Computed defect formation energy and maximum gap near the Fermi level of selected point defects in crystals that contain antimony

The defect formation energy and maximum gap near the Fermi level given here for 8 point defects in crystals that contain antimony are calculated values (PBE+D3(BJ), GPAW 26.7.0).

| crystal | crystal structure | defect | defect formation energy (eV) | max. gap near the Fermi level (eV) |
|---|---|---|---|---|
| Sb2As2Te3Se3 | R3m | Te vacancy (site 2 of 3), cell of 29 atoms | 1.375 | 0.267 |
| Bi2Sb2Te3Se3 | R3m | O interstitial, cell of 31 atoms | −0.637 | 0.285 |
| Sb4Te3S3 | R3m | S-on-Te antisite (site 2 of 3), cell of 30 atoms | −0.250 | 0.286 |
| Sb2TeSeS | R3m | Se-on-Sb antisite (6-fold site), cell of 35 atoms | 1.603 | 0.293 |
| BiSb3Te5Se | Cm | Sb vacancy (site 2 of 3), cell of 29 atoms | 2.059 | 0.312 |
| BiSbTe2Se | R3m | Bi vacancy, +2.4% biaxial strain in the (0001) plane, cell of 34 atoms | 2.653 | 0.336 |
| Bi3SbTe6 | R3m | Te vacancy (site 2 of 6), cell of 29 atoms | 1.952 | 0.341 |
| BiSbTe3 | R3m | Sb vacancy, cell of 34 atoms | 1.896 | 0.350 |

The largest maximum gap near the Fermi level in the table is found for the Sb vacancy in BiSbTe3, with 0.350 eV. The smallest maximum gap near the Fermi level is that of the Te vacancy in Sb2As2Te3Se3, with 0.267 eV. For most pairs of crystals in the table, the one with the larger maximum gap near the Fermi level also has the higher defect formation energy. The Sb vacancy in BiSbTe3 and the Sb vacancy in BiSb3Te5Se do not follow this trend. The Sb vacancy in BiSbTe3 has the larger maximum gap near the Fermi level (0.350 eV against 0.312 eV), but its defect formation energy is lower (1.896 eV against 2.059 eV). For the 5 crystals that contain bismuth, the mean maximum gap near the Fermi level is 0.325 eV. For the remaining crystals it is 0.282 eV.

The defects are treated as neutral. Defect energies are given with respect to exchange of atoms with the pure elements.